# Crystals that contain lead and their minimum direct gaps

Calculations with revPBE in PySCF 2.15.1 gave the minimum direct gaps of 11 crystals that contain lead. The table shows the results. Before these calculations, the structures were relaxed with a different method, PBEsol. The column for mean atomic mass does not come from the calculations. It is taken from the formula.

```
crystal           structure  mean atomic mass (u)  minimum direct gap (eV)
Pb2SeS                 R-3m                 131.4                    0.338
GePbSeS              Pmn2_1                  97.7                    0.442
PbTe              rock salt                 167.4                    0.732
CsPbI3     cubic perovskite                 144.2                    1.217
KCaNbPbO6             F-43m                  47.5                    1.605
NbPb2BiO6              Pmm2                  81.2                    1.695
HfTiPb2O6            P4/mmm                  73.7                    1.712
HfPbO3     cubic perovskite                  86.7                    2.472
Si5PbN8               F-43m                  32.8                    2.643
HfTiPb2O6               R3m                  73.7                    2.801
HfTiPb2O6              P4mm                  73.7                    2.858
```

- In this table, the minimum direct gap of HfTiPb2O6 (P4mm) is the largest, at 2.858 eV. That of Pb2SeS is the smallest, at 0.338 eV.
- Crystals with a higher mean atomic mass mostly have a smaller minimum direct gap.
- HfPbO3 and KCaNbPbO6 go against this trend. HfPbO3 has the higher mean atomic mass of the two, 86.7 u against 47.5 u. Yet its minimum direct gap is larger: 2.472 eV against 1.605 eV.
- PbTe and Pb2SeS also break the trend. PbTe has the higher mean atomic mass, 167.4 u compared with 131.4 u. But its minimum direct gap, 0.732 eV, is larger than the 0.338 eV of Pb2SeS.